# Density of states near the Fermi level and Fermi velocity across crystals of the NiAs type

We run LDA calculations in FLEUR on 15 crystals of the NiAs type and collect their density of states near the Fermi level and Fermi velocity in the table below. We don't relax the structures in these runs. That step uses PBEsol, a different method, and happens first.

```
crystal  DOS within 0.2 eV of the Fermi level (states/eV per atom)  mean Fermi velocity (×10⁵ m/s)
NbAs                                                         0.489                           2.583
TiS                                                          0.566                           2.755
AgRu                                                         1.457                           3.125
CrTe                                                         0.787                           3.287
LaI                                                          0.582                           3.775
NiB                                                          0.550                           3.910
MnBi                                                         0.636                           4.522
CoAs                                                         0.630                           4.957
NiAs                                                         0.555                           5.777
GeTe                                                         0.157                           6.468
NiSb                                                         0.522                           6.525
IrSn                                                         0.390                           7.788
InSe                                                         0.320                           7.845
PtSi                                                         0.354                           8.765
PtSn                                                         0.371                           9.556
```

The Fermi velocity runs from 2.583 ×10⁵ m/s for NbAs up to 9.556 ×10⁵ m/s for PtSn. The table shows a clear tendency. Crystals whose Fermi velocity is higher mostly have a density of states near the Fermi level that is lower. Compare MnBi with NbAs. With 4.522 ×10⁵ m/s against 2.583 ×10⁵ m/s, MnBi has the higher Fermi velocity, yet its density of states near the Fermi level of 0.636 states/eV per atom comes out higher than the 0.489 states/eV per atom we find for NbAs. Another pair that doesn't fit is PtSn and GeTe. If you put their numbers side by side, the Fermi velocity is 9.556 ×10⁵ m/s for PtSn and 6.468 ×10⁵ m/s for GeTe, so PtSn has the higher Fermi velocity. The density of states near the Fermi level, though, is 0.371 states/eV per atom for PtSn and 0.157 states/eV per atom for GeTe, which makes it higher for PtSn.